Calculations with rVV10 in the unnamed plane-wave code provided the density and volume per atom of 9 crystals that contain thallium, which are presented in the following table. The mean atomic mass requires no calculation of the kind reported here, since it is fixed by the chemical formula.

```
crystal             density (g/cm³)  volume per atom (Å³)  mean atomic mass (u)
Tl4BiSb3 (I4/mmm)             9.169                  31.5                 174.0
Tl8WSe6S (P3m1)               7.768                  31.1                 145.3
Tl2ICl (Amm2)                 6.622                  35.8                 142.8
Tl2O (R-3m)                   9.844                  23.9                 141.6
TlSbTeSe (Pmm2)               7.125                  31.0                 133.2
TlSbTeS (Pmm2)                6.800                  29.7                 121.5
TlF (rock salt)               8.474                  21.9                 111.7
GaTlSeS (P-6m2)               5.886                  27.2                  96.3
AlGa2Tl3Se3S3 (Cm)            5.724                  26.9                  92.7
```

- On the whole, a higher mean atomic mass is accompanied by a larger volume per atom.
- An exception is Tl2O. Its mean atomic mass (141.6 u) is higher than that of TlSbTeS (121.5 u), yet its volume per atom, 23.9 Å³, is smaller than the 29.7 Å³ of TlSbTeS.
- Tl2ICl and Tl2O have nearly the same mean atomic mass (142.8 u and 141.6 u), yet their volume per atom values differ clearly, at 35.8 Å³ against 23.9 Å³.
- Tl2ICl shows the largest volume per atom in the set, 35.8 Å³, while the smallest volume per atom, 21.9 Å³, is found for TlF.